Calculated surface energy, band gap and mean nearest-neighbour distance of films that contain lithium

The surface energy, band gap and mean nearest-neighbour distance shown here for 6 films that contain lithium come from vdW-DF-cx calculations run in SIESTA.

```
crystal         crystal structure    film  surface energy (J/m²)  band gap (eV)  mean nearest-neighbour distance (Å)
LiAgCl2(11-20)                R3m   4.0 Å                  0.229          3.506                                2.436
Li2Sn5(100)                P4/mbm  15.2 Å                  0.676          0.000                                3.015
Li2O(111)            antifluorite  13.4 Å                  0.757          3.377                                2.034
LiAlF4(110)                 P-43m  11.7 Å                  0.507          6.500                                1.744
LiCrSeS(11-20)                R3m   3.6 Å                  0.838          0.000                                2.374
LiCl(11-20)              wurtzite   7.9 Å                  0.353          5.955                                2.360
```

The band gap and the surface energy mostly move in opposite directions, so a larger band gap usually means a lower surface energy. LiAlF4(110) and LiAgCl2(11-20) go against the trend. With 6.500 eV against 3.506 eV, LiAlF4(110) has the larger band gap, yet its surface energy of 0.507 J/m² is higher than the 0.229 J/m² of LiAgCl2(11-20).